Calculated lattice parameter c, band gap and density of crystals of space group C2/c that contain boron

Using VASP with r2SCAN, we computed the lattice parameter c, band gap and density for a set of 9 crystals of space group C2/c that contain boron, listed in the table that follows. One column, the mean atomic mass, is simply worked out from the formula rather than calculated.

| crystal | mean atomic mass (u) | c (Å) | band gap (eV) | density (g/cm³) |
|---|---|---|---|---|
| NaMgBO3 | 18 | 5.48 | 4.656 | 2.986 |
| NaCaBO3 | 20 | 6.20 | 3.942 | 2.764 |
| NaZnBO3 | 25 | 5.58 | 3.756 | 4.060 |
| Na3BS3 | 25 | 8.33 | 2.981 | 2.052 |
| Na3BSeS2 | 32 | 8.48 | 2.799 | 2.450 |
| NaCdBO3 | 32 | 6.15 | 2.703 | 4.541 |
| Ni4B3 | 38 | 7.79 | 0.000 | 7.601 |
| Co4B3 | 38 | 7.57 | 0.000 | 7.872 |
| Na3BSe3 | 45 | 8.73 | 2.452 | 3.221 |

At the top of the range, the lattice parameter c of Na3BSe3 is largest, at 8.73 Å. At the bottom sits NaMgBO3, with 5.48 Å. There is a general tendency for a higher mean atomic mass to come with a larger lattice parameter c, with some exceptions. Not every crystal fits, though. Na3BS3 has a lattice parameter c of 8.33 Å against 6.15 Å for NaCdBO3, but its mean atomic mass, at 25 u, is lower than the 32 u of NaCdBO3. The mean lattice parameter c is 5.85 Å among the 4 crystals that contain oxygen and 8.18 Å among the rest. NaCaBO3 and NaCdBO3 have nearly the same lattice parameter c (6.20 Å and 6.15 Å), but their values of mean atomic mass differ clearly: 20 u against 32 u.